For this part of the report we calculated the minimum direct gap and ionisation energy of 10 films with (100) faces using r2SCAN+D3(BJ) in the unnamed code, and the results are collected in the table.

```
crystal         crystal structure    film  minimum direct gap (eV)  ionisation energy (eV)
Ag2SnSeS2(100)             Cmc2_1  12.2 Å                    1.208                     5.6
SiC(100)                     C2/m  10.0 Å                    1.441                     4.3
BaCdPF(100)                P4/nmm  13.1 Å                    1.472                     3.7
ZnO(100)                 P4_2/mnm   8.3 Å                    1.544                     5.7
BaBiClO2(100)                Cmcm  11.6 Å                    2.294                     6.2
SrCaO4(100)                  I422  12.1 Å                    3.009                     4.0
Sr2HfSnO6(100)               I4/m  11.3 Å                    3.356                     6.3
ZrTiO4(100)                 I-4m2   7.8 Å                    3.710                     7.0
CdSO4(100)                 Pmn2_1   6.5 Å                    4.023                     7.9
ScZrTaO6(100)              P4_2nm   9.6 Å                    4.077                     8.0
```

ScZrTaO6(100) comes out with the largest minimum direct gap in the table, 4.077 eV, while Ag2SnSeS2(100) has the smallest, 1.208 eV. In general, the minimum direct gap and the ionisation energy go up together, although not in every case. This does not hold for BaCdPF(100) and Ag2SnSeS2(100), though: the minimum direct gap of BaCdPF(100) is larger (1.472 eV compared with 1.208 eV), yet its ionisation energy is lower than that of Ag2SnSeS2(100) (3.7 eV compared with 5.6 eV). On average, the minimum direct gap is 3.145 eV for the 7 crystals that contain oxygen and 1.374 eV for the rest.